Calculated electron affinity, minimum direct gap and ionisation energy of films that contain aluminium

Below are the electron affinity, minimum direct gap and ionisation energy of 7 films that contain aluminium, each obtained from an HSE06@PBE calculation in GPAW 26.7.0. Structures: relaxed with PBEsol before these calculations.

```
crystal,crystal structure,film,electron affinity (eV),minimum direct gap (eV),ionisation energy (eV)
AlGa2As3(010),Imm2,12.1 Å,3.966,1.980,5.470
AlGaIn2P4(010),Cm,8.0 Å,3.521,2.572,5.920
AlP(10-10),wurtzite,16.7 Å,3.592,2.695,6.158
GaAlP2(11-20),P3m1,3.8 Å,3.506,2.966,6.379
Al2AsP(11-20),P3m1,3.9 Å,3.436,3.006,6.290
AlGa2N3(11-20),P3m1,7.9 Å,3.506,3.080,6.516
Al2GaP3(100),Imm2,3.9 Å,3.403,3.093,6.394
```

In most cases, the minimum direct gap is smaller where the electron affinity is larger. AlP(10-10) runs against this: its electron affinity is larger than that of AlGaIn2P4(010) (3.592 eV against 3.521 eV), yet its minimum direct gap is larger (2.695 eV against 2.572 eV). For AlGa2As3(010) the electron affinity is 3.966 eV, the largest electron affinity listed. For Al2GaP3(100) it is 3.403 eV, the smallest electron affinity listed.